The table lists the maximum atomic spin moment and gap between filled and empty levels of 6 point defects in crystals that contain fluorine, calculated with HSEsol in VASP. All calculations use structures relaxed earlier with PBE.

```
crystal  crystal structure                            defect  max. spin moment of an atom (μB)  gap between filled and empty levels (eV)
MgF2              P4_2/mnm       F vacancy, cell of 23 atoms                             0.039                                     1.469
KCaCO3F              P-6m2       K vacancy, cell of 27 atoms                             0.136                                     0.089
BaClF               P4/nmm        Te-doped, cell of 24 atoms                             0.468                                     1.280
NaYF4                 R-3m        Ti-doped, cell of 24 atoms                             0.914                                     2.454
MnCoF4                Cmm2        Cl-doped, cell of 24 atoms                             4.646                                     3.872
MgMn3F8               Immm  O interstitial, cell of 25 atoms                             4.653                                     1.918
```

Crystals with a larger gap between filled and empty levels mostly have a larger maximum atomic spin moment as well. The F vacancy in MgF2 and the K vacancy in KCaCO3F do not fit. The gap between filled and empty levels is larger for the F vacancy in MgF2 (1.469 eV against 0.089 eV), while the maximum atomic spin moment of the F vacancy in MgF2 is smaller (0.039 μB against 0.136 μB). The largest maximum atomic spin moment in the table belongs to the O interstitial in MgMn3F8 (4.653 μB), the smallest to the F vacancy in MgF2 (0.039 μB).